We report here the formation energy, volume per atom and shear modulus of 14 crystals that contain tellurium, as calculated at the LDA level in CP2K 2026.2. The mean atomic mass given in the table is derived from the composition alone and is not a result of the calculations.

```
crystal     structure  formation energy (eV/atom)  volume per atom (Å³)  shear modulus (GPa)  mean atomic mass (u)
B2Te5            I4/m                      0.2378                25.307                   27                    94
GeAs2Te3S         R3m                     -0.0714                24.486                   28                    91
As4Te4SeS        P2/m                     -0.0983                25.038                   26                    92
GaGeTe3         P-31m                     -0.1044                28.513                   15                   105
Co2NiTe4       spinel                     -0.1404                20.252                   44                    98
BiSbTe3          P2/m                     -0.1484                32.815                   25                   143
GeSn2Te3Se         Cm                     -0.1489                28.836                   16                   110
In2Te5           I4/m                     -0.2112                32.836                   16                   124
GaTlTeSe          R3m                     -0.2456                28.970                   17                   120
Bi4Te4SeS        P2/m                     -0.2777                30.700                   24                   146
MoTeSe          P-6m2                     -0.4115                22.163                   36                   101
Cd2TeSe         P-4m2                     -0.4364                30.447                   16                   108
SnPb2TeS2        C2/m                     -0.4537                26.491                   32                   121
In4TeSe2S        P3m1                     -0.4605                28.831                   15                    97
```

Crystals with a higher shear modulus generally have a smaller volume per atom. BiSbTe3 and GaGeTe3 depart from this pattern: with 25 GPa against 15 GPa, BiSbTe3 has the higher shear modulus, yet its volume per atom of 32.815 Å³ is larger than the 28.513 Å³ found for GaGeTe3.